The table lists volume per atom and effective electron mass for 8 crystals of space group Cm, calculated with PBE in CP2K.

| crystal | volume per atom (Å³) | electron mass (mₑ) |
|---|---|---|
| LuNb2AlO8 | 13.70 | 1.26 |
| HfGeSn2N4 | 16.07 | 0.53 |
| VGaSb4S10 | 25.70 | 1.03 |
| AlGa3O6 | 10.67 | 0.26 |
| GeSnSb4S8 | 26.83 | 0.18 |
| Ga3InO6 | 12.04 | 0.20 |
| Zn6CdHgSe8 | 25.39 | 0.05 |
| Zn2Pb3Se2S3 | 28.21 | 0.47 |

LuNb2AlO8 has the largest effective electron mass in the table, 1.26 mₑ. The smallest effective electron mass, 0.05 mₑ, belongs to Zn6CdHgSe8. The effective electron mass and the volume per atom show no clear relation in this table. Since PBE usually overestimates volumes slightly, the densities it gives are slightly too low.